Computed band gap, in-plane Young's modulus and ionisation energy for sheets that contain oxygen

We report the calculated band gap, in-plane Young's modulus and ionisation energy of 7 sheets that contain oxygen. All values come from PBE runs in VASP.

```
crystal,band gap (eV),in-plane Young's modulus (N/m),ionisation energy (eV)
CaH2O2,3.69,42.26,4.90
CaO,2.48,121.30,3.80
PbO2,1.25,72.91,8.10
WO2,1.37,231.03,6.39
MgH2O2,3.31,66.54,4.52
ZnH2O2,2.32,47.84,3.97
Cu2SO4,2.11,31.32,5.48
```

In most cases, the ionisation energy is lower where the band gap is larger. The trend does not hold for CaH2O2 and CaO. Although the band gap of CaH2O2 is larger (3.69 eV versus 2.48 eV), its ionisation energy, 4.90 eV, is higher than that of CaO, 3.80 eV. The highest ionisation energy belongs to PbO2 (8.10 eV), the lowest to CaO (3.80 eV).